**Crystals that contain arsenic and their calculated formation energy, density and mean nearest-neighbour distance**

This table gives the formation energy, density and mean nearest-neighbour distance of 9 crystals that contain arsenic, as obtained from PBE calculations carried out in VASP 6.6.1. No calculation is needed for the mean atomic mass, which follows from the formula.

\begin{tabular}{lrrrrr}
\hline
crystal & structure & formation energy (eV/atom) & mean atomic mass (u) & density (g/cm³) & mean nearest-neighbour distance (Å) \\
\hline
Al3GaIn2As6 & Cm & -0.366 & 69.2 & 4.52 & 2.511 \\
Al3Ga3SbAs5 & P3m1 & -0.335 & 65.5 & 4.40 & 2.507 \\
TaAsP & Pmmn & -0.355 & 95.6 & 10.08 & 2.673 \\
In3Sb2As & Cm & -0.148 & 110.5 & 5.37 & 2.759 \\
MgCuAsCl & I-4m2 & -0.455 & 49.6 & 4.04 & 2.576 \\
Sn5As3 & R3m & 0.015 & 102.3 & 6.50 & 2.837 \\
In4CdAs4S & R3m & -0.306 & 90.3 & 5.17 & 2.634 \\
Cs2BiAsO4 & C2 & -1.393 & 76.7 & 5.15 & 2.223 \\
AlGa2InSbAs3 & R3m & -0.244 & 78.5 & 4.88 & 2.554 \\
\hline
\end{tabular}

Of all entries, TaAsP shows the highest density, at 10.08 g/cm³, while MgCuAsCl shows the lowest density, at 4.04 g/cm³. Looking down the table, one sees that the mean atomic mass mostly follows the density: crystals with a higher density usually have a higher mean atomic mass. TaAsP is an exception to this trend: its density is higher than that of In3Sb2As (10.08 g/cm³ against 5.37 g/cm³), yet its mean atomic mass is lower (95.6 u against 110.5 u). The volume per atom is 34.15 Å³ for In3Sb2As and 15.75 Å³ for TaAsP. Since density is mean atomic mass over volume per atom, this larger volume makes In3Sb2As the less dense crystal even though its atoms are heavier on average.